None of the values in this table are measured. The volume per atom and maximum atomic spin moment of these 13 crystals of the Cu3Au type come from r2SCAN calculations carried out in the unnamed plane-wave code.

| crystal | volume per atom (Å³) | max. spin moment of an atom (μB) |
|---|---|---|
| CrPd3 | 14.728 | 3.44 |
| CoAg3 | 16.164 | 2.03 |
| MnBe3 | 8.632 | 1.67 |
| EuSn3 | 26.900 | 6.78 |
| MnFe3 | 12.797 | 3.57 |
| NdGa3 | 20.277 | 3.10 |
| CoCu3 | 11.566 | 1.79 |
| MnCo3 | 11.739 | 3.51 |
| Ni3Cu | 10.690 | 0.61 |
| Co3Pt | 12.191 | 2.08 |
| FeCo3 | 11.068 | 2.92 |
| MnPt3 | 14.936 | 4.06 |
| EuSi3 | 18.123 | 6.55 |

The volume per atom runs from 8.632 Å³ for MnBe3 up to 26.900 Å³ for EuSn3. You will see that maximum atomic spin moment and volume per atom tend to rise together: where the maximum atomic spin moment is larger, the volume per atom is mostly larger as well.

A counterexample is MnCo3, which has a larger maximum atomic spin moment than CoAg3 (3.51 μB against 2.03 μB) and still a volume per atom that is smaller (11.739 Å³ against 16.164 Å³). MnFe3 and NdGa3 form another exception. MnFe3 has the larger maximum atomic spin moment (3.57 μB against 3.10 μB), yet its volume per atom is smaller, with 12.797 Å³ compared with 20.277 Å³ for NdGa3.